### Crystals of three elements: bulk modulus, Young's modulus, elastic constant C13 and elastic constant C11

Unnamed-code calculations with PBEsol gave the bulk modulus, Young's modulus, elastic constant C13 and elastic constant C11 of the 20 crystals of three elements set out in the table.

| crystal | structure | bulk modulus (GPa) | Young's modulus (GPa) | C13 (GPa) | C11 (GPa) |
|---|---|---|---|---|---|
| Rb3W2Cl9 | P6_3/mmc | 14.02 | 19 | 7.8 | 23.91 |
| Na2PdC2 | P-3m1 | 48.79 | 57 | 16.2 | 47.18 |
| KLiO | I4/mmm | 29.74 | 27 | 17.9 | 44.18 |
| SrNiO3 | P6_3mc | 83.45 | 69 | 25.6 | 165.82 |
| MgZnTe2 | R3m | 41.91 | 43 | 27.2 | 66.72 |
| Al3Sb2As | P3m1 | 58.19 | 78 | 29.9 | 101.97 |
| Hg2TeSe | R3m | 45.77 | 37 | 32.0 | 68.52 |
| CaWS4 | I4_1/a | 42.04 | 36 | 32.2 | 70.19 |
| AgInTe2 | P-4m2 | 44.67 | 37 | 39.0 | 65.15 |
| In5Bi2P3 | I-4m2 | 50.92 | 55 | 40.5 | 86.34 |
| Zn3Te2Se | I-4m2 | 54.46 | 66 | 43.5 | 94.96 |
| Ge3SeS2 | P-3m1 | 69.82 | 124 | 46.8 | 134.76 |
| Mg2Pd3O8 | P6_3mc | 135.52 | 140 | 91.7 | 272.28 |
| LaGa2N3 | P-3m1 | 161.75 | 105 | 106.1 | 223.58 |
| LuZrN2 | R-3m | 229.48 | 410 | 127.3 | 453.90 |
| NbAl2W5 | P-4m2 | 252.24 | 357 | 131.2 | 507.25 |
| VCo2Si2 | I4/mmm | 204.96 | 216 | 147.9 | 289.46 |
| WMo2C3 | P-6m2 | 384.81 | 652 | 183.3 | 676.78 |
| Zr2RuN3 | P-3m1 | 294.60 | 426 | 187.8 | 543.43 |
| Ti2Ru3W | P4/mmm | 264.56 | 299 | 199.4 | 450.31 |

Of the crystals listed, WMo2C3 has the highest bulk modulus, at 384.81 GPa, whilst Rb3W2Cl9 has the lowest, at 14.02 GPa. Taken across the table, the crystals with the higher Young's modulus mostly show the higher bulk modulus too.

Compare LuZrN2 and Ti2Ru3W. Although LuZrN2 has the higher Young's modulus (410 GPa, with 299 GPa for Ti2Ru3W), its bulk modulus is lower, at 229.48 GPa against 264.56 GPa. Mean bulk modulus: 228.61 GPa for the 3 crystals that contain nitrogen, 107.40 GPa for all the others.